We calculate lattice parameter a and minimum direct gap for 11 crystals of space group R-3 with rVV10, running the unnamed code, and list the results below. Mean atomic mass needs no calculation. The formula fixes it.

```
crystal   mean atomic mass (u)   a (Å)  minimum direct gap (eV)
SiSbTe3                  106.5  7.3450                     0.26
ScSiSe3                   62.0  6.5693                     1.31
FeBr3                     73.9  6.4801                     0.41
MgPSe3                    58.4  6.4775                     1.92
Cu2SnCl6                  50.9  6.3956                     0.23
ScCl3                     37.8  6.3832                     3.69
ZrCu2Cl6                  47.9  6.3615                     1.58
FeCl3                     40.5  6.1120                     0.64
CrCl3                     39.6  5.9835                     1.95
AlCl3                     33.3  5.9794                     5.12
TiGeO3                    33.7  5.0637                     1.74
```

SiSbTe3 has the largest lattice parameter a in the table, at 7.3450 Å, and TiGeO3 the smallest, at 5.0637 Å. The lattice parameter a and the mean atomic mass tend to rise together here: a larger lattice parameter a usually comes with a higher mean atomic mass. Compare ScCl3 with FeCl3: the lattice parameter a of ScCl3 is larger (6.3832 Å against 6.1120 Å), and still its mean atomic mass is lower, at 37.8 u against 40.5 u.